For 16 crystals that contain hafnium, the table gives the Poisson's ratio and density as obtained from PET-OMat-S calculations carried out with UPET. These results say nothing about whether all of the crystals can be made. A number of them exist only on paper.

```
crystal         structure  Poisson's ratio  density (g/cm³)
HfZnO3                R-3           0.4100              8.2
LuHfNbAl             Pmm2           0.3849              9.3
HfTaNbN3             P3m1           0.3685             12.2
HfTiRu4Si4         P4/mmm           0.3581              8.0
HfGeO4              I-4m2           0.3505              6.9
HfNb2N3              P2/m           0.3388             10.0
ZrHf3Pt4Ge4         P-43m           0.3270             11.9
HfO2             fluorite           0.2967             10.7
Hf2TiVO8             Pmmm           0.2932              7.0
Hf8N5               P-4m2           0.2885             13.3
HfCo4Ge6            I-42m           0.2873              8.5
Hf2SiC3                Cm           0.2692              9.5
HfFe2         cubic Laves           0.2571             11.5
HfNiGe       half-Heusler           0.2519             10.3
HfTiCr2N4            P2/m           0.2509              8.3
HfTi6C7              R-3m           0.2253              6.2
```

The density ranges from 6.2 g/cm³ for HfTi6C7 to 13.3 g/cm³ for Hf8N5. For these crystals, the Poisson's ratio and the density appear to be unrelated. Among the entries, 4 crystals contain titanium. Their density averages 7.4 g/cm³, while the others average 10.2 g/cm³.